Calculations with r2SCAN+rVV10 in the unnamed plane-wave code provided the net spin moment per atom, lattice parameter a and density of 7 crystals of the CsCl type, which are listed in the table below. The mean atomic mass requires no calculation, since it is determined by the formula alone.

| crystal | net moment per atom (μB) | a (Å) | mean atomic mass (u) | density (g/cm³) |
|---|---|---|---|---|
| GdAg | 3.805 | 3.627 | 133 | 9.23 |
| MnPt | 2.339 | 3.102 | 125 | 13.91 |
| MnRu | 1.566 | 2.984 | 78 | 9.75 |
| TiCo | 0.446 | 2.979 | 53 | 6.71 |
| FeNi | 1.923 | 2.833 | 57 | 8.36 |
| FeCo | 2.400 | 2.828 | 57 | 8.42 |
| CoCu | 0.887 | 2.803 | 61 | 9.23 |

The mean atomic mass and the density tend to rise together: where the mean atomic mass is higher, the density is mostly higher too. GdAg and MnRu run against this tendency. GdAg has the higher mean atomic mass of the two (133 u and 78 u), while its density is lower (9.23 g/cm³ and 9.75 g/cm³). Although its atoms are heavier, GdAg is the less dense of the two, because they take up more room: 23.85 Å³ per atom against 13.28 Å³ for MnRu. A mean density of 8.12 g/cm³ is found for the 3 crystals that contain cobalt, compared with 10.31 g/cm³ for the rest. The highest density in the table belongs to MnPt (13.91 g/cm³), the lowest to TiCo (6.71 g/cm³).